# Computed values of linear thermal expansion coefficient at 300 K and maximum zone-centre phonon frequency without LO shift for crystals of three elements

For 13 crystals of three elements, the linear thermal expansion coefficient at 300 K and maximum zone-centre phonon frequency without LO shift were calculated with PET-OMAD-S, using UPET 0.3.1, and the results are collected in the following table.

```
crystal      structure  linear thermal expansion at 300 K (×10⁻⁶/K)  max. phonon at Γ, no LO shift (cm⁻¹)
Rb2PtC2          P-3m1                                        21.77                                1784.2
ScB2C2          P4/mbm                                         6.41                                1411.5
LiTaO3             R3c                                        10.93                                 891.5
VAlB              Cmcm                                         6.77                                 848.3
ZrHfN2           P-6m2                                         8.07                                 635.6
VWN2             P-6m2                                         5.25                                 595.1
Al2CuIr         P4/mmm                                        12.79                                 392.2
Ga2InP3           Imm2                                         5.14                                 364.1
K4HgP2            R-3m                                        30.77                                 327.2
MgNiSb    half-Heusler                                        13.76                                 259.6
Ga2InAs3          Imm2                                         6.21                                 251.9
Cu2HgI4          P-42m                                         2.85                                 150.6
Ag2HgI4          P-42m                                        11.43                                 122.9
```

When the linear thermal expansion coefficient at 300 K is compared with the maximum zone-centre phonon frequency without LO shift, no consistent pattern is found for these crystals. The highest maximum zone-centre phonon frequency without LO shift in the table is found for Rb2PtC2, at 1784.2 cm⁻¹, and the lowest maximum zone-centre phonon frequency without LO shift for Ag2HgI4, at 122.9 cm⁻¹.